A look at maximum atomic spin moment and band gap on the k-point mesh across crystals that contain scandium

We calculated maximum atomic spin moment and band gap on the k-point mesh for 9 crystals that contain scandium with r2SCAN, using VASP, and put the results in the table below. The structures themselves were relaxed beforehand with PBE+U. Gaps under 0.1 eV are given as zero.

| crystal | structure | max. spin moment of an atom (μB) | gap on the k-point mesh (eV) |
|---|---|---|---|
| Ba2ScMn3O8 | P4/mmm | 4.0 | 0.00 |
| Sr3ScVO6 | C2/c | 1.7 | 0.54 |
| Ba2ScVO6 | Fm-3m | 0.0 | 1.55 |
| Rb2Sc2Cr2O7 | P-3m1 | 2.4 | 0.00 |
| KScNiF6 | Imma | 1.8 | 3.22 |
| ScMn3B4O12 | R32 | 3.9 | 0.00 |
| Sr3ScMnO6 | C2/c | 3.7 | 1.02 |
| ScMn3In2O9 | P-3c1 | 3.7 | 0.80 |
| ScV2InO8 | P-3m1 | 0.0 | 3.27 |

Crystals with a larger maximum atomic spin moment mostly have a smaller band gap on the k-point mesh. Sr3ScMnO6 and Sr3ScVO6 don't follow the trend. The maximum atomic spin moment of Sr3ScMnO6 is 3.7 μB, that of Sr3ScVO6 1.7 μB, yet Sr3ScMnO6 has the larger band gap on the k-point mesh: 1.02 eV against 0.54 eV. If you split off the 4 crystals that contain manganese, their average band gap on the k-point mesh is 0.46 eV, compared with 1.72 eV for the others.